# Calculated band gap, minimum optical phonon frequency and elastic constant C44 of crystals that contain selenium

We calculate the band gap, minimum optical phonon frequency and elastic constant C44 of 6 crystals that contain selenium with PBEsol, using VASP, and collect the results in the table below.

```
crystal,structure,band gap (eV),min. optical phonon at Γ (cm⁻¹),C44 (GPa)
ZnCd3SeS3,R3m,1.0,47.1,17.13
HfSnSe4,I-4,0.8,39.9,11.51
CsAlSe2,Fd-3m,0.6,-94.6,10.65
CdPbTeSe,R3m,0.0,61.0,26.58
Zr5Se4,I4/m,0.0,87.2,55.51
Cd3Hg3Se5S,P3m1,0.0,16.1,12.29
```

- Zr5Se4 has the highest elastic constant C44 in the table, 55.51 GPa, and CsAlSe2 has the lowest, 10.65 GPa.
- You can see a tendency for the elastic constant C44 to be higher where the minimum optical phonon frequency is higher.
- The tendency breaks for HfSnSe4 and Cd3Hg3Se5S. With 39.9 cm⁻¹ against 16.1 cm⁻¹, the minimum optical phonon frequency of HfSnSe4 is higher, yet its elastic constant C44 (11.51 GPa) is lower than that of Cd3Hg3Se5S (12.29 GPa).

Read each negative entry in the table as an imaginary frequency. If you find one, the structure is not stable in the form we computed.